# Computed band gap and effective hole mass of crystals of three elements

For 6 crystals of three elements, the band gap and effective hole mass were calculated with LDA (VWN) using FLEUR, and the results are collected in the table. Structural relaxation had been carried out earlier with PBE, and the relaxed structures were used as given. The mean atomic mass was derived from the formula of each crystal rather than calculated.

| crystal | mean atomic mass (u) | band gap (eV) | hole mass (mₑ) |
|---|---|---|---|
| Al3As2P (I-4m2) | 43.63 | 1.4 | 0.3 |
| CsSnBr3 (cubic perovskite) | 98.27 | 0.6 | 0.1 |
| HfGeO4 (Cmmm) | 52.52 | 1.4 | 1.7 |
| ZrSn3S8 (R-3m) | 58.65 | 0.5 | 0.9 |
| Ca3PbF8 (Pm-3m) | 39.95 | 4.9 | 2.4 |
| Sr3PbF8 (Pm-3m) | 51.84 | 5.0 | 2.5 |

A larger band gap tended to go with a larger effective hole mass in this set. Al3As2P did not follow this tendency. Its band gap was larger than that of ZrSn3S8 (1.4 eV against 0.5 eV), yet its effective hole mass was smaller, at 0.3 mₑ against 0.9 mₑ.